Calculations with PBEsol in VASP 6.6.1 gave the work function and density of states near the Fermi level of the 10 films that contain tantalum shown below. All structures had been relaxed with PBE before these calculations.

```
crystal           crystal structure                     film  work function (eV)  DOS within 0.2 eV of the Fermi level (states/eV per atom)
Ta3Nb(010)                     Cmmm                    7.1 Å                4.84                                                       1.35
Ta2RuRe(110)                Heusler                    6.8 Å                4.80                                                       0.81
Ti4Ta(10-10)                      –  13 Å, Ta at the surface                4.73                                                       1.43
TaWMo2(110)                 Heusler                    4.5 Å                4.52                                                       0.97
Ta3V2MoC6(11-20)                  –   9 Å, Mo at the surface                4.44                                                       0.47
TiTaAl4(010)                   Amm2                    7.9 Å                4.40                                                       0.52
Ta3Si3GeSn2(001)                  –  13 Å, Sn at the surface                4.23                                                       0.63
Ta7Nb2B6(100)                     –   9 Å, Nb at the surface                4.01                                                       0.57
TiTaSi2(010)                   Cmmm                   11.4 Å                3.96                                                       0.62
HfTa3V2C6(11-20)                  –   9 Å, Hf at the surface                3.79                                                       0.48
```

The work function ranges from 3.79 eV for HfTa3V2C6(11-20) to 4.84 eV for Ta3Nb(010). Where the density of states near the Fermi level is higher, the work function is mostly larger too. Compare TiTaSi2(010) and Ta3V2MoC6(11-20). The density of states near the Fermi level is higher for TiTaSi2(010) (0.62 states/eV per atom) than for Ta3V2MoC6(11-20) (0.47 states/eV per atom), while the work function is smaller for TiTaSi2(010) (3.96 eV) than for Ta3V2MoC6(11-20) (4.44 eV).